# Net spin moment per atom and density of states near the Fermi level of single layers

For 10 single layers, net spin moment per atom and density of states near the Fermi level as calculated with PBE using Quantum ESPRESSO 7.5. Structures were relaxed beforehand with PBEsol.

| crystal | net moment per atom (μB) | DOS within 0.2 eV of the Fermi level (states/eV per atom) |
|---|---|---|
| FeBrCl | 1.3 | 0.76 |
| TaCrTe4 | 0.4 | 0.33 |
| Fe2AsCl | 1.2 | 0.42 |
| VSbAs2Cl2 | 0.3 | 0.48 |
| TaCrS4 | 0.5 | 0.46 |
| CuBrCl | 0.3 | 1.14 |
| CrPbTe3 | 0.6 | 0.43 |
| TaCrSe4 | 0.4 | 0.36 |
| VTeS | 0.3 | 0.51 |
| IrMoS4 | 0.2 | 0.32 |

Between density of states near the Fermi level and net spin moment per atom there is no clear trend in these data. Crystals that contain chlorine (4 of them) average 0.8 μB in net spin moment per atom, against 0.4 μB for the others. FeBrCl has the largest net spin moment per atom (1.3 μB), and IrMoS4 has the smallest net spin moment per atom (0.2 μB).